What this table holds is the defect formation energy, outward shift of the neighbours and maximum shift of a host atom of 13 point defects in crystals that contain oxygen. None of it is measured: every value comes from PBEsol calculations run in the unnamed code.

| crystal | crystal structure | defect | defect formation energy (eV) | mean outward shift of neighbours (Å) | max. shift of a host atom (Å) |
|---|---|---|---|---|---|
| La3NbO7 | Cmcm | Nb vacancy, cell of 43 atoms | 17.099 | 0.29 | 0.4 |
| Ba2NbGaO6 | P4/mmm | Nb vacancy, cell of 39 atoms | 15.338 | 0.20 | 0.4 |
| LuScB2O6 | R-3 | Lu vacancy, cell of 39 atoms | 14.468 | 0.14 | 0.1 |
| Ba3Sn2PbO9 | P-3m1 | Ba vacancy (site 2 of 2), cell of 29 atoms | 9.353 | 0.07 | 0.2 |
| Ba2ZrSnO6 | P4/mmm | O vacancy (next to 2 Zr), cell of 29 atoms | 6.678 | 0.00 | 0.1 |
| ZrHf3O8 | Amm2 | O vacancy (site 1 of 6), cell of 23 atoms | 6.165 | -0.06 | 0.1 |
| K2TaNbO6 | Cm | O vacancy (site 2 of 4), cell of 29 atoms | 5.709 | 0.07 | 0.1 |
| ThZrTiO6 | Cm | Ti-on-Th antisite, cell of 36 atoms | 4.003 | -0.26 | 0.5 |
| Li3AlGa2O6 | Cm | O vacancy (site 2 of 4), cell of 35 atoms | 2.983 | 0.11 | 0.3 |
| CdSbO3 | R3 | Sb vacancy (site 1 of 2), cell of 29 atoms | 2.248 | 0.03 | 2.8 |
| In2Ag2SO3 | Pm | Ag vacancy (next to 2 O), cell of 31 atoms | 0.551 | 0.04 | 0.5 |
| Pb2TeO5 | C2/m | Te-on-Pb antisite (site 2 of 2), cell of 32 atoms | -0.140 | -0.16 | 1.2 |
| SiGeO4 | I4_1md | Si-on-Ge antisite, cell of 48 atoms | -3.079 | -0.07 | 0.1 |

The outward shift of the neighbours and the defect formation energy go the same way on the whole, in that the larger the one, the higher the other, as a rule rather than without fail. Compare the O vacancy in Li3AlGa2O6 with the O vacancy in Ba2ZrSnO6. The outward shift of the neighbours is larger for the O vacancy in Li3AlGa2O6 (0.11 Å against 0.00 Å), but the defect formation energy of the O vacancy in Li3AlGa2O6 is lower (2.983 eV against 6.678 eV).

We see the same kind of exception again with the Ag vacancy in In2Ag2SO3 and the O vacancy in ZrHf3O8. Here the Ag vacancy in In2Ag2SO3 has the larger outward shift of the neighbours, 0.04 Å against -0.06 Å for the O vacancy in ZrHf3O8, so you might expect its defect formation energy to follow, but the defect formation energy of the Ag vacancy in In2Ag2SO3 is lower, at 0.551 eV compared with 6.165 eV. The mean defect formation energy is 12.715 eV for the 3 crystals that contain niobium and 4.323 eV for all the rest. The Nb vacancy in La3NbO7 comes out with the highest defect formation energy in the table, 17.099 eV, while the Si-on-Ge antisite in SiGeO4 has the lowest, -3.079 eV.

We treat the defects as neutral, and the energies refer to exchanging atoms with the pure elements.